Here we have 9 crystals that contain nitrogen, and for each one the table lists the density, minimum direct gap, mean nearest-neighbour distance and effective hole mass, all calculated with PBEsol+D3 in SIESTA 5.4.2.

```json
[
  {"crystal": "AlIn2N3 (P3m1)", "density (g/cm³)": 6.0, "minimum direct gap (eV)": 0.39, "mean nearest-neighbour distance (Å)": 2.02, "hole mass (mₑ)": 0.2},
  {"crystal": "Ga3AlN4 (P3m1)", "density (g/cm³)": 5.5, "minimum direct gap (eV)": 2.38, "mean nearest-neighbour distance (Å)": 1.92, "hole mass (mₑ)": 0.5},
  {"crystal": "AlIn2N3 (Cmc2_1)", "density (g/cm³)": 6.1, "minimum direct gap (eV)": 0.75, "mean nearest-neighbour distance (Å)": 1.98, "hole mass (mₑ)": 0.3},
  {"crystal": "AlN (NiAs type)", "density (g/cm³)": 4.0, "minimum direct gap (eV)": 5.15, "mean nearest-neighbour distance (Å)": 2.04, "hole mass (mₑ)": 0.7},
  {"crystal": "MgGeN2 (Pna2_1)", "density (g/cm³)": 4.4, "minimum direct gap (eV)": 2.71, "mean nearest-neighbour distance (Å)": 1.92, "hole mass (mₑ)": 0.6},
  {"crystal": "ZnSiN2 (Pna2_1)", "density (g/cm³)": 4.9, "minimum direct gap (eV)": 3.82, "mean nearest-neighbour distance (Å)": 1.81, "hole mass (mₑ)": 1.2},
  {"crystal": "ZnSiN2 (R3m)", "density (g/cm³)": 4.9, "minimum direct gap (eV)": 0.88, "mean nearest-neighbour distance (Å)": 1.78, "hole mass (mₑ)": 0.6},
  {"crystal": "SiBPN4 (R3)", "density (g/cm³)": 2.5, "minimum direct gap (eV)": 4.42, "mean nearest-neighbour distance (Å)": 1.50, "hole mass (mₑ)": 1.1},
  {"crystal": "Al6PN5 (Cm)", "density (g/cm³)": 3.1, "minimum direct gap (eV)": 0.67, "mean nearest-neighbour distance (Å)": 1.92, "hole mass (mₑ)": 0.4}
]
```

Of all the crystals here, AlN gives the largest minimum direct gap, 5.15 eV, and AlIn2N3 (P3m1) the smallest minimum direct gap, 0.39 eV. On the whole, minimum direct gap and effective hole mass go up together, in the sense that crystals whose minimum direct gap is larger mostly have a larger effective hole mass. Take AlN and ZnSiN2 (Pna2_1), though. The minimum direct gap of AlN is larger, 5.15 eV to 3.82 eV, but its effective hole mass, at 0.7 mₑ, is smaller than the 1.2 mₑ of ZnSiN2 (Pna2_1).